# Results for crystals of space group P3m1: density of states near the Fermi level, density and mean nearest-neighbour distance

Below are 13 crystals of space group P3m1 with their density of states near the Fermi level, density and mean nearest-neighbour distance, as calculated in SIESTA with PBE. Calculations like these don't tell us whether all of these crystals can actually be made, and some of them exist only on paper.

```json
[
  {"crystal": "NbAlC2", "DOS within 0.2 eV of the Fermi level (states/eV per atom)": 0.2, "density (g/cm³)": 4.73, "mean nearest-neighbour distance (Å)": 2.0742},
  {"crystal": "GaIn2Sb3", "DOS within 0.2 eV of the Fermi level (states/eV per atom)": 0.0, "density (g/cm³)": 5.31, "mean nearest-neighbour distance (Å)": 2.7908},
  {"crystal": "PdPtPI", "DOS within 0.2 eV of the Fermi level (states/eV per atom)": 0.9, "density (g/cm³)": 9.35, "mean nearest-neighbour distance (Å)": 2.6168},
  {"crystal": "CoPtAsI", "DOS within 0.2 eV of the Fermi level (states/eV per atom)": 0.6, "density (g/cm³)": 9.69, "mean nearest-neighbour distance (Å)": 2.5351},
  {"crystal": "CoNiCu2", "DOS within 0.2 eV of the Fermi level (states/eV per atom)": 0.9, "density (g/cm³)": 8.91, "mean nearest-neighbour distance (Å)": 2.4854},
  {"crystal": "Mg2Cu2SeS3", "DOS within 0.2 eV of the Fermi level (states/eV per atom)": 0.6, "density (g/cm³)": 3.35, "mean nearest-neighbour distance (Å)": 2.3603},
  {"crystal": "Nb2WCN2", "DOS within 0.2 eV of the Fermi level (states/eV per atom)": 0.2, "density (g/cm³)": 10.43, "mean nearest-neighbour distance (Å)": 2.2080},
  {"crystal": "ZrHfTaN3", "DOS within 0.2 eV of the Fermi level (states/eV per atom)": 0.4, "density (g/cm³)": 11.78, "mean nearest-neighbour distance (Å)": 2.2425},
  {"crystal": "TiTaN", "DOS within 0.2 eV of the Fermi level (states/eV per atom)": 0.3, "density (g/cm³)": 10.36, "mean nearest-neighbour distance (Å)": 2.1330},
  {"crystal": "CdSnN2", "DOS within 0.2 eV of the Fermi level (states/eV per atom)": 0.2, "density (g/cm³)": 6.41, "mean nearest-neighbour distance (Å)": 2.1330},
  {"crystal": "VSiSnC", "DOS within 0.2 eV of the Fermi level (states/eV per atom)": 0.5, "density (g/cm³)": 4.76, "mean nearest-neighbour distance (Å)": 2.0999},
  {"crystal": "GaInAsN", "DOS within 0.2 eV of the Fermi level (states/eV per atom)": 0.1, "density (g/cm³)": 5.64, "mean nearest-neighbour distance (Å)": 2.1768},
  {"crystal": "HfTaVN3", "DOS within 0.2 eV of the Fermi level (states/eV per atom)": 0.6, "density (g/cm³)": 11.90, "mean nearest-neighbour distance (Å)": 2.1731}
]
```

Of all crystals in the table, HfTaVN3 has the highest density (11.90 g/cm³) and Mg2Cu2SeS3 the lowest density (3.35 g/cm³). Sorting by density of states near the Fermi level does not bring the density into any recognisable order.